### Calculated density of states near the Fermi level, maximum shift of a host atom and outward shift of the neighbours for point defects in crystals that contain indium

For 7 point defects in crystals that contain indium, the density of states near the Fermi level, maximum shift of a host atom and outward shift of the neighbours were obtained from r2SCAN+D3(BJ) calculations carried out in the unnamed code, and the results are compiled below.

```json
[
  {"crystal": "YIn3", "crystal structure": "Cu3Au type", "defect": "Y vacancy, cell of 31 atoms", "DOS within 0.4 eV of the Fermi level (states/eV per atom)": 0.4, "max. shift of a host atom (Å)": 0.107, "mean outward shift of neighbours (Å)": -0.107},
  {"crystal": "InSb3Te6", "crystal structure": "R3m", "defect": "Te vacancy (site 5 of 6), cell of 29 atoms", "DOS within 0.4 eV of the Fermi level (states/eV per atom)": 0.2, "max. shift of a host atom (Å)": 0.360, "mean outward shift of neighbours (Å)": -0.056},
  {"crystal": "In4CuAg", "crystal structure": "I422", "defect": "Cu vacancy, cell of 23 atoms", "DOS within 0.4 eV of the Fermi level (states/eV per atom)": 0.4, "max. shift of a host atom (Å)": 0.126, "mean outward shift of neighbours (Å)": -0.037},
  {"crystal": "La4InTe3", "crystal structure": "I4/mmm", "defect": "Te vacancy (site 1 of 2), cell of 31 atoms", "DOS within 0.4 eV of the Fermi level (states/eV per atom)": 0.5, "max. shift of a host atom (Å)": 0.053, "mean outward shift of neighbours (Å)": -0.026},
  {"crystal": "LiIn2Ru", "crystal structure": "Heusler", "defect": "Ru vacancy, cell of 31 atoms", "DOS within 0.4 eV of the Fermi level (states/eV per atom)": 0.4, "max. shift of a host atom (Å)": 0.058, "mean outward shift of neighbours (Å)": -0.023},
  {"crystal": "ZrTiInN", "crystal structure": "P-6m2", "defect": "In vacancy (next to 6 In and 6 Ti), cell of 31 atoms", "DOS within 0.4 eV of the Fermi level (states/eV per atom)": 0.5, "max. shift of a host atom (Å)": 0.060, "mean outward shift of neighbours (Å)": -0.009},
  {"crystal": "GaInP2", "crystal structure": "R-3m", "defect": "Ga-on-P antisite, cell of 28 atoms", "DOS within 0.4 eV of the Fermi level (states/eV per atom)": 0.3, "max. shift of a host atom (Å)": 0.411, "mean outward shift of neighbours (Å)": 0.222}
]
```

Among the crystals listed, the Ga-on-P antisite in GaInP2 exhibits the largest outward shift of the neighbours, at 0.222 Å, while the Y vacancy in YIn3 exhibits the smallest, at -0.107 Å. A clear connection between density of states near the Fermi level and outward shift of the neighbours cannot be established from these data.